For 14 crystals of space group Imm2 I calculated volume per atom and maximum zone-centre phonon frequency without LO shift with MACE-MPA-0+D3(BJ). The runs were done in MACE, and the results are in the table.

```
crystal	volume per atom (Å³)	max. phonon at Γ, no LO shift (cm⁻¹)
WMoTeS3	19.54	464
NaNO2	13.33	1326
BaHfAl2O6	11.07	763
ScPb2BiO6	14.80	715
Al4GaAs5	22.80	349
Mo2TeS3	19.47	465
CaSc2TiO6	12.22	681
TaNbP2	15.04	336
LuGaO3	11.18	736
BaSrZr2O6	14.66	759
HfAl2PbO6	10.74	753
BaCaTi2O6	12.21	788
Hf3Ge3N8	11.62	777
ScGa2N3	12.27	613
```

As maximum zone-centre phonon frequency without LO shift goes up, volume per atom mostly goes down: entries with a higher maximum zone-centre phonon frequency without LO shift usually show a smaller volume per atom. NaNO2 goes against this: its maximum zone-centre phonon frequency without LO shift is higher than that of LuGaO3 (1326 cm⁻¹ against 736 cm⁻¹), yet its volume per atom is larger (13.33 Å³ against 11.18 Å³). For the 8 entries that contain oxygen, the average volume per atom comes to 12.53 Å³, and for the remainder to 16.79 Å³.

Calculations of this kind don't show whether all of these crystals can be made. Some of them exist only on paper.